## Effective hole mass and minimum direct gap, computed for crystals that contain aluminium

Quantum ESPRESSO 7.5 calculations with PBEsol supplied the effective hole mass and minimum direct gap of the 9 crystals that contain aluminium tabulated below. Only the formula is needed for the mean atomic mass, which is therefore not a result of the calculations. Not all of these crystals need exist outside of calculations, since calculations of this kind do not show whether they can be made.

| crystal | hole mass (mₑ) | mean atomic mass (u) | minimum direct gap (eV) |
|---|---|---|---|
| Al2GaBiO6 (Pm) | 2.5 | 42.9 | 2.702 |
| Li3Al2GaO6 (C2/m) | 1.1 | 20.0 | 5.371 |
| Al5InN6 (P2/m) | 0.9 | 27.8 | 3.553 |
| Al2CO (R-3m) | 0.6 | 20.5 | 0.602 |
| ScAl2In3N6 (C2/m) | 0.5 | 44.0 | 2.243 |
| Sc5Al3N8 (R-3m) | 0.5 | 26.1 | 1.469 |
| Al4As3P (Pc) | 0.3 | 45.5 | 1.303 |
| Al3InAs4 (R3m) | 0.2 | 61.9 | 0.895 |
| AlGa5As4P2 (R3) | 0.2 | 61.4 | 0.815 |

Li3Al2GaO6 shows the largest minimum direct gap in the table (5.371 eV), while Al2CO shows the smallest (0.602 eV). In most cases, a crystal whose effective hole mass is larger also has a larger minimum direct gap. Compared with Al4As3P, Al2CO has a larger effective hole mass, 0.6 mₑ against 0.3 mₑ. Even so, its minimum direct gap of 0.602 eV is smaller than that of Al4As3P, 1.303 eV. Averaged over the 3 crystals that contain arsenic, the minimum direct gap is 1.004 eV, against 2.657 eV for the rest.